Surface energy, density of states near the Fermi level, work function and mean nearest-neighbour distance across films that contain hafnium

The table covers 11 films that contain hafnium. Each row gives the surface energy, density of states near the Fermi level, work function and mean nearest-neighbour distance as calculated with PBEsol in the unnamed plane-wave code.

| crystal | crystal structure | film | surface energy (J/m²) | DOS within 0.2 eV of the Fermi level (states/eV per atom) | work function (eV) | mean nearest-neighbour distance (Å) |
|---|---|---|---|---|---|---|
| ZrHf4C5(100) | C2/m | 14.1 Å | 4.228 | 0.38 | 3.834 | 2.2175 |
| HfTaC2(11-20) | R-3m | 4.8 Å | 3.921 | 0.47 | 3.888 | 2.1744 |
| HfTiCN(11-20) | R-3m | 6.3 Å | 3.367 | 0.46 | 3.434 | 2.0427 |
| HfB2(10-11) | P6/mmm | 6.4 Å | 3.269 | 0.29 | 4.204 | 1.9775 |
| HfTi2NbN4(010) | C2/m | 4.6 Å | 2.966 | 0.64 | 3.496 | 2.0756 |
| HfMnGe(10-10) | P-62m | 5.7 Å | 2.480 | 0.92 | 3.805 | 2.5210 |
| HfRh3(111) | Cu3Au type | 4.5 Å | 2.419 | 1.14 | 4.624 | 2.6368 |
| HfVN2(11-20) | P-6m2 | 8.8 Å | 2.339 | 0.55 | 3.882 | 2.0342 |
| ZrHfSi2(010) | P2_1/m | 3.8 Å | 2.147 | 0.63 | 3.984 | 2.5558 |
| HfTiSi2(100) | Pmn2_1 | 5.5 Å | 2.127 | 0.53 | 4.006 | 2.4763 |
| HfTi3(100) | Imm2 | 7.5 Å | 2.022 | 1.15 | 3.269 | 2.7795 |

Of all entries, HfTi3(100) has the highest density of states near the Fermi level (1.15 states/eV per atom), while the density of states near the Fermi level of HfB2(10-11) is lowest (0.29 states/eV per atom). There is a tendency for the density of states near the Fermi level to be higher where the mean nearest-neighbour distance is larger. An exception to this is ZrHf4C5(100) compared with HfVN2(11-20). Its mean nearest-neighbour distance is larger (2.2175 Å against 2.0342 Å), and still its density of states near the Fermi level (0.38 states/eV per atom) is lower than that of HfVN2(11-20) (0.55 states/eV per atom). The mean density of states near the Fermi level is 0.44 states/eV per atom among the 3 crystals that contain carbon and 0.73 states/eV per atom among the others.